Calculated formation energy and density of crystals that contain cadmium

The table below lists the formation energy and density of 17 crystals that contain cadmium, as calculated with PBE in GPAW.

| crystal | formation energy (eV/atom) | density (g/cm³) |
|---|---|---|
| Cd2SeS (C2/m) | −0.50 | 6.3 |
| ZnCd5O6 (C2/m) | −1.02 | 7.7 |
| Zn2Cd2Se3S (Pm) | −0.67 | 5.1 |
| SrCdGe (P-6m2) | −0.43 | 5.3 |
| Cd5HgTe3S3 (P3m1) | −0.44 | 5.6 |
| Cd3Sn3B2C2 (P-6m2) | 0.92 | 6.8 |
| AlTlCdTe4 (I-4) | −0.33 | 5.7 |
| CsK3Cd4Sb4 (P2/m) | −0.40 | 4.4 |
| CdCu5 (P6/mmm) | 0.07 | 8.2 |
| ZnCdSnO4 (Pmc2_1) | −1.35 | 6.4 |
| In2Cd2O5 (P6_3/mmc) | −1.27 | 6.5 |
| MgCd2SeS2 (P3m1) | −0.88 | 4.2 |
| CdHg3Te2Se2 (Cmm2) | −0.29 | 7.0 |
| CdGeB4 (Pmmm) | 0.53 | 5.8 |
| In2CdGeO6 (P-6m2) | −1.28 | 6.2 |
| BaSrCd4As4 (C2/m) | −0.63 | 5.9 |
| Zn2Cd3SnO6 (P3m1) | −1.07 | 6.0 |

The formation energy and the density of these crystals do not appear to be related in any clear way. The volumes from PBE are usually a little larger than measured, so the densities derived from them are a little too low. These calculations cannot tell us whether every crystal listed can be made in practice, and several exist only on paper.